**Results: Poisson's ratio and transverse speed of sound of crystals of space group P31m**

All 10 crystals of space group P31m in the table were calculated in UPET with PET-OMAD-S, and the Poisson's ratio and transverse speed of sound given are the resulting values.

| crystal | Poisson's ratio | transverse speed of sound (km/s) |
|---|---|---|
| Al6PN5 | 0.267 | 5.455 |
| TaVCN | 0.242 | 4.081 |
| Ga6PN5 | 0.258 | 3.962 |
| Hf3Ti2SiC6 | 0.327 | 3.049 |
| Hf3TiSi2C6 | 0.346 | 2.738 |
| In6PN5 | 0.327 | 2.639 |
| Be5CdTe6 | 0.266 | 2.371 |
| Zn6Te5S | 0.301 | 2.075 |
| Cd6Se5S | 0.374 | 1.620 |
| Cd3Hg3Te2SeS3 | 0.374 | 1.422 |

The series Al6PN5 0.267, Ga6PN5 0.258, In6PN5 0.327 changes a single element down a group, but the Poisson's ratio does not move in one direction along it. A higher Poisson's ratio tends to go with a lower transverse speed of sound, although not in every case. Comparing Hf3Ti2SiC6 and Be5CdTe6 shows an exception. The Poisson's ratio is higher for Hf3Ti2SiC6 (0.327) than for Be5CdTe6 (0.266). The transverse speed of sound, however, is higher for Hf3Ti2SiC6 (3.049 km/s) than for Be5CdTe6 (2.371 km/s). Likewise, Hf3TiSi2C6 and Zn6Te5S do not follow the trend. The Poisson's ratio of Hf3TiSi2C6 is higher, at 0.346 against 0.301 for Zn6Te5S, yet the transverse speed of sound of Hf3TiSi2C6, 2.738 km/s, is higher than that of Zn6Te5S, 2.075 km/s. The 3 crystals that contain sulfur have a mean Poisson's ratio of 0.350, compared with 0.290 for the rest.